Computed maximum shift of a host atom and outward shift of the neighbours of point defects in crystals that contain aluminium

Below are PBEsol values of maximum shift of a host atom and outward shift of the neighbours for 10 point defects in crystals that contain aluminium, obtained with VASP.

| crystal | crystal structure | defect | max. shift of a host atom (Å) | mean outward shift of neighbours (Å) |
|---|---|---|---|---|
| AlGa2As2P | P3m1 | As-on-Ga antisite (next to 4 As), cell of 24 atoms | 0.19 | 0.13 |
| MnAlGe | P4/nmm | Al-on-Mn antisite, cell of 24 atoms | 0.16 | 0.04 |
| SrAl4 | I4/mmm | Sr vacancy, cell of 44 atoms | 0.06 | −0.03 |
| Al5GaN6 | P3m1 | N vacancy (site 2 of 6), cell of 47 atoms | 0.08 | −0.04 |
| Al5Rh4Ir | P4/m | Ir-on-Rh antisite, cell of 30 atoms | 0.01 | 0.01 |
| AlIn2Sb2As | P3m1 | As-on-In antisite (next to 1 As and 3 Sb), +2% biaxial strain in the (0001) plane, cell of 24 atoms | 0.04 | −0.02 |
| La2AlFeO6 | R-3 | Al vacancy, cell of 39 atoms | 0.14 | 0.09 |
| Al4GaP5 | R3m | Ga-on-P antisite (site 4 of 5), cell of 30 atoms | 0.17 | 0.09 |
| Sc2AlInN4 | P2/m | Sc-on-In antisite, cell of 32 atoms | 0.06 | −0.05 |
| AlGaB2P4 | P3m1 | Ga-on-B antisite (site 2 of 2), cell of 32 atoms | 0.37 | 0.22 |

Extremes of maximum shift of a host atom: the Ga-on-B antisite in AlGaB2P4 at 0.37 Å and the Ir-on-Rh antisite in Al5Rh4Ir at 0.01 Å. Crystals with a larger maximum shift of a host atom mostly have a larger outward shift of the neighbours as well. Compared with the Ir-on-Rh antisite in Al5Rh4Ir, the N vacancy in Al5GaN6 has a larger maximum shift of a host atom, 0.08 Å against 0.01 Å, but a smaller outward shift of the neighbours, −0.04 Å against 0.01 Å. A mean maximum shift of a host atom of 0.24 Å holds for the 3 crystals that contain phosphorus, compared with 0.08 Å for the others.